**Crystals of space group P4/mmm: maximum zone-centre phonon frequency without LO shift, formation energy and mean nearest-neighbour distance**

Calculations with PET-OMat-S, performed in UPET, yield the maximum zone-centre phonon frequency without LO shift, formation energy and mean nearest-neighbour distance of the 12 crystals of space group P4/mmm listed below.

```
crystal    max. phonon at Γ, no LO shift (cm⁻¹)  formation energy (eV/atom)  mean nearest-neighbour distance (Å)
Ti2PtRh                                     287                     -0.7844                               2.7257
TiAl2Pt                                     305                     -0.6944                               2.7027
KGdIr2S6                                    509                     -0.6347                               2.5147
Li2InPTe                                    432                     -0.4858                               2.6069
Ti2CuIr                                     306                     -0.4848                               2.6700
TiNbAl2                                     299                     -0.3555                               2.8398
GePbTeSe                                     96                     -0.1925                               3.0476
Na4Zn2CS2                                   334                     -0.0402                               2.5704
Mn3Fe3Ni4                                   274                     -0.0157                               2.4932
ZnCoGe2S4                                   456                      0.0600                               2.3131
Ta3Si5                                      349                      0.0611                               2.7451
Li3La                                       312                      0.2614                               3.2045
```

With respect to the formation energy, the extremes are Li3La at 0.2614 eV/atom and Ti2PtRh at -0.7844 eV/atom. A relation between the maximum zone-centre phonon frequency without LO shift and the formation energy is not apparent from these data. The mean formation energy is -0.5798 eV/atom over the 4 crystals that contain titanium and -0.1233 eV/atom over the remaining ones.